## Crystals that contain tellurium, with calculated volume per atom and band gap

Listed here are 13 crystals that contain tellurium together with their volume per atom and band gap. The values were computed with r2SCAN in the unnamed plane-wave code. Unlike the other columns, the mean atomic mass was not calculated but derived from the formula.

| crystal | structure | volume per atom (Å³) | band gap (eV) | mean atomic mass (u) |
|---|---|---|---|---|
| Ba3SrTe4 | Pm-3m | 42.60 | 2.04 | 126.25 |
| AlGa2Cd3Bi3Te3 | Cc | 33.65 | 0.00 | 126.12 |
| NaBiTe2 | R-3m | 33.02 | 1.41 | 121.79 |
| AlCdSbTe | R3m | 32.00 | 1.44 | 97.19 |
| AuTe2I | Pmma | 31.96 | 0.00 | 144.77 |
| Hg3Pb3Te5S | Pmmm | 30.38 | 0.00 | 157.79 |
| Cu2HgGeTe4 | I-42m | 28.68 | 0.00 | 113.84 |
| Sn4PbTe2S3 | R3m | 28.27 | 0.17 | 103.34 |
| Mg2Zn3TeSe4 | R3m | 25.39 | 1.13 | 68.82 |
| AlGaCu2Te2Se2 | C2 | 24.50 | 0.85 | 79.62 |
| Zr2Ge2TeO | P4mm | 18.67 | 0.00 | 78.55 |
| RbTe2O6 | Fd-3m | 15.64 | 0.00 | 48.52 |
| BaSrTe4O12 | Amm2 | 14.41 | 2.54 | 51.52 |

In this table the band gap and the mean atomic mass show no clear relation.